The table below lists the substitution energy, change in volume per atom and distance to the site's neighbours of 16 gallium-doped crystals that contain tellurium. All values were calculated with PBEsol in the unnamed plane-wave code.

| crystal | crystal structure | defect | substitution energy (eV) | change in volume (%) | mean distance to neighbours (Å) |
|---|---|---|---|---|---|
| MgZnTe2 | R3m | Ga-doped, cell of 32 atoms | 0.971 | 1.3 | 2.77 |
| Mg2InAgTe4 | I-42m | Ga-doped, cell of 32 atoms | 0.057 | −1.2 | 2.65 |
| MgCd3Te4 | R3m | Ga-doped, cell of 32 atoms | 0.932 | 0.0 | 2.76 |
| ZnCu2GeTe4 | I-4 | Ga-doped, cell of 40 atoms | −0.711 | −0.6 | 2.63 |
| InCuTe2 | I-42d | Ga-doped, cell of 32 atoms | 0.010 | −1.2 | 2.67 |
| ZnBeTe2 | I-42d | Ga-doped, cell of 32 atoms | 1.101 | 1.0 | 2.75 |
| HgZnTe2 | R3m | Ga-doped, cell of 28 atoms | 0.842 | 1.3 | 2.77 |
| Zn2HgTe2Se | Cm | Ga-doped, +4.5% biaxial strain in the (10-10) plane, cell of 24 atoms | 0.080 | −0.5 | 2.62 |
| Sc2GeTe4 | I-4m2 | Ga-doped, cell of 35 atoms | −0.090 | 0.0 | 2.92 |
| ZnCd3Te2S2 | Cmm2 | Ga-doped, cell of 32 atoms | 0.904 | 1.1 | 2.52 |
| Cd4TeS3 | R-3m | Ga-doped, cell of 32 atoms | 0.238 | −0.7 | 2.61 |
| MgHg4Te5 | I-4m2 | Ga-doped, cell of 30 atoms | 0.201 | −0.3 | 2.69 |
| Cd4Te3Se | Pm | Ga-doped, cell of 32 atoms | 0.895 | −0.1 | 2.68 |
| La4InTe3 | I4/mmm | Ga-doped, cell of 32 atoms | −0.213 | −0.7 | 3.12 |
| NiTe | NiAs type | Ga-doped, +0.5% biaxial strain in the (0001) plane, cell of 32 atoms | 0.789 | 1.0 | 2.71 |
| ZnCdTeSe | Cm | Ga-doped, cell of 24 atoms | 0.820 | 1.6 | 2.64 |

The change in volume per atom and the substitution energy move mostly in the same direction: a larger change in volume per atom usually goes with a higher substitution energy. The change in volume per atom of Ga-doped Sc2GeTe4 is larger than that of Ga-doped Cd4TeS3, 0.0 % compared with −0.7 %, and still its substitution energy is lower: −0.090 eV for Ga-doped Sc2GeTe4, 0.238 eV for Ga-doped Cd4TeS3. For the 3 crystals that contain indium, the substitution energy averages −0.049 eV. The others average 0.536 eV. Of all crystals in the table, Ga-doped ZnBeTe2 has the highest substitution energy, at 1.101 eV, and Ga-doped ZnCu2GeTe4 the lowest, at −0.711 eV.

In these calculations the defects carry no charge. The energies assume that atoms are exchanged with the pure elements.